Results for crystals that contain cadmium, formation energy, mean nearest-neighbour distance and density

Calculated formation energy, mean nearest-neighbour distance and density are given for 13 crystals that contain cadmium. The calculations were done with PBE in VASP.

```
crystal      structure  formation energy (eV/atom)  mean nearest-neighbour distance (Å)  density (g/cm³)
LiCdC12         P6/mmm                       -0.08                                1.705              2.3
Cs2CdFeC6N6      Fm-3m                       -0.18                                1.629              3.1
Mg2CdSn2S5      I4/mmm                       -0.77                                2.651              4.3
Mg5CdO6           C2/m                       -2.39                                2.107              4.4
In2CdSe4          Aem2                       -0.57                                2.624              5.1
Cd6Te3SeS2        P31m                       -0.51                                2.665              5.3
Cd4Te3Se            Cm                       -0.49                                2.780              5.5
RbCd4As3        P4/mmm                       -0.24                                2.901              5.6
Zn2CdO3         Cmc2_1                       -1.28                                2.034              5.8
LaYCdO4           I4mm                       -2.38                                2.130              6.2
Cd4CI4          I4/mmm                        0.17                                2.818              6.7
Cd5HgTe6          C2/m                       -0.25                                2.883              7.0
MgCd2Ag        Heusler                       -0.07                                2.971              7.3
```

Crystals with a larger mean nearest-neighbour distance mostly have a higher density as well. This is a tendency, not a strict rule. Mg2CdSn2S5 is an exception. Its mean nearest-neighbour distance is larger than that of Zn2CdO3 (2.651 Å against 2.034 Å). Yet its density, 4.3 g/cm³, is lower than that of Zn2CdO3, 5.8 g/cm³. A further exception is given by Cd6Te3SeS2 and LaYCdO4. The mean nearest-neighbour distance of Cd6Te3SeS2 is larger, 2.665 Å compared with 2.130 Å. Its density, however, is lower: 5.3 g/cm³ for Cd6Te3SeS2, 6.2 g/cm³ for LaYCdO4. Averaged over the 3 crystals that contain carbon, the density is 4.0 g/cm³. Averaged over the others, it is 5.7 g/cm³. The density ranges from 2.3 g/cm³ for LiCdC12 to 7.3 g/cm³ for MgCd2Ag.